Calculations with MACE-MPA-0 in MACE 0.3.16 were made for 10 crystals that contain thallium, and the formation energy and elastic constant C13 obtained from them are listed below.

| crystal | structure | formation energy (eV/atom) | C13 (GPa) |
|---|---|---|---|
| DyTlTeSe | R3m | −1.241 | 21 |
| Sc2TlP3 | P-6m2 | −0.720 | 34 |
| KTlI2 | P4/mmm | −1.156 | 6 |
| ErTlTeSe | R3m | −1.226 | 22 |
| TlCuTe2 | P-4m2 | −0.156 | 32 |
| InTlTe2 | I4/mcm | −0.403 | 12 |
| ScTlTeSe | R3m | −1.103 | 22 |
| GdTlHg | P6_3/mmc | −0.322 | 26 |
| CsTlI2 | P4/mmm | −1.193 | 6 |
| Ti12Zn2TlSn | P-6m2 | −0.107 | 70 |

The values of the formation energy spanned the range between DyTlTeSe, with −1.241 eV/atom, and Ti12Zn2TlSn, with −0.107 eV/atom. Where the elastic constant C13 was higher, the formation energy was mostly higher too. One exception was DyTlTeSe: its elastic constant C13 was higher than that of KTlI2 (21 GPa against 6 GPa), yet its formation energy, −1.241 eV/atom, was lower than the −1.156 eV/atom of KTlI2. The tendency was likewise broken by ErTlTeSe when set beside InTlTe2. Its elastic constant C13 was higher, 22 GPa as opposed to 12 GPa for InTlTe2, while its formation energy was lower, −1.226 eV/atom as opposed to −0.403 eV/atom. For the 3 crystals that contain selenium, the mean formation energy was −1.190 eV/atom. For the rest of the table it was −0.580 eV/atom.